Films with (10-10) faces: ionisation energy, electron affinity and minimum direct gap

The table lists the ionisation energy, electron affinity and minimum direct gap of 7 films with (10-10) faces, calculated with PBEsol in VASP. Input structures were relaxed with PBE in a separate step.

```
crystal         crystal structure                     film  ionisation energy (eV)  electron affinity (eV)  minimum direct gap (eV)
ZnO(10-10)                      –  11 Å, Zn at the surface                   5.888                   5.031                      0.9
Sc2GaN3(10-10)              P-3m1                   10.9 Å                   4.381                   3.331                      1.3
NaS(10-10)                  P-62m                   11.1 Å                   3.782                   3.557                      1.0
CuCl(10-10)              wurtzite                   16.6 Å                   5.210                   4.348                      0.9
Sc2AlN3(10-10)              P-3m1                    8.1 Å                   3.972                   3.209                      0.8
ZnSe(10-10)              wurtzite                   14.0 Å                   5.713                   4.248                      1.5
MgS(10-10)                 P6_3mc                    3.5 Å                   4.762                   3.646                      1.1
```

The electron affinity ranges from 3.209 eV for Sc2AlN3(10-10) to 5.031 eV for ZnO(10-10). The data show a general trend of electron affinity rising with ionisation energy. Compared with NaS(10-10), Sc2GaN3(10-10) has a higher ionisation energy (4.381 eV against 3.782 eV), while its electron affinity is smaller (3.331 eV against 3.557 eV).